Below you'll find the ionisation energy, minimum direct gap and mean nearest-neighbour distance of 9 sheets that contain tin. Everything was calculated in CP2K 2026.2 at the PBE level.

```
crystal   ionisation energy (eV)  minimum direct gap (eV)  mean nearest-neighbour distance (Å)
CdSnI4                      5.85                     2.19                               3.0851
ZrSn2Se6                    5.98                     0.69                               2.7359
HfSnSeS3                    6.50                     0.16                               2.5849
GeSn2S6                     6.97                     1.46                               2.5002
ZnSnI4                      5.64                     1.79                               2.9625
SiSn2S6                     6.91                     1.33                               2.4184
TiSnS4                      6.59                     0.61                               2.4898
SnPbI4                      6.10                     2.58                               3.2462
CdSnCl6                     8.08                     2.74                               2.5267
```

Crystals with a higher ionisation energy mostly have a smaller mean nearest-neighbour distance. It doesn't hold for SnPbI4 compared with ZnSnI4. Its ionisation energy is higher (6.10 eV against 5.64 eV), yet its mean nearest-neighbour distance, at 3.2462 Å, is larger than that of ZnSnI4, at 2.9625 Å. If you split off the 3 crystals that contain iodine, their average ionisation energy is 5.86 eV, compared with 6.84 eV for the others. The range of ionisation energy runs from 5.64 eV for ZnSnI4 up to 8.08 eV for CdSnCl6.